## Calculated minimum direct gaps of crystals of four elements

The table summarizes HSE06@PBE results from GPAW for the minimum direct gaps of 11 crystals of four elements. All calculations start from structures that had already been relaxed with LDA. The mean atomic mass is included for reference. It follows from the formula and is not an outcome of the calculations.

| crystal | structure | mean atomic mass (u) | minimum direct gap (eV) |
|---|---|---|---|
| Li2NbBiO6 | R3 | 41 | 3.110 |
| MgIn2GeO6 | P-6m2 | 42 | 1.893 |
| Ag2SiTeO6 | R3 | 47 | 2.229 |
| NaLaSn2O6 | Pmm2 | 50 | 4.136 |
| Sr3MgPtO6 | R-3c | 53 | 4.616 |
| ZnAlBiS4 | I-4 | 61 | 2.462 |
| Ga4Sb2PN | I-4 | 71 | 1.073 |
| MgZn3Cd2Se6 | P31m | 77 | 2.183 |
| BaCdAsF | P4/nmm | 86 | 1.650 |
| Na2Bi2Se3S | Imm2 | 92 | 0.991 |
| Zn2CdHg2Te5 | Cm | 128 | 1.166 |

Looking down the table, the crystals with a higher mean atomic mass mostly show a smaller minimum direct gap. Sr3MgPtO6 does not fit this tendency: its mean atomic mass is higher than that of MgIn2GeO6 (53 u against 42 u), yet its minimum direct gap is larger (4.616 eV against 1.893 eV). A similar case is BaCdAsF compared with Ga4Sb2PN. Although the mean atomic mass of BaCdAsF is higher (86 u versus 71 u), its minimum direct gap is larger, at 1.650 eV compared with 1.073 eV. The mean minimum direct gap is 3.197 eV among the 5 crystals that contain oxygen and 1.587 eV among the rest. Among these crystals, Sr3MgPtO6 has the largest minimum direct gap at 4.616 eV, while Na2Bi2Se3S has the smallest at 0.991 eV.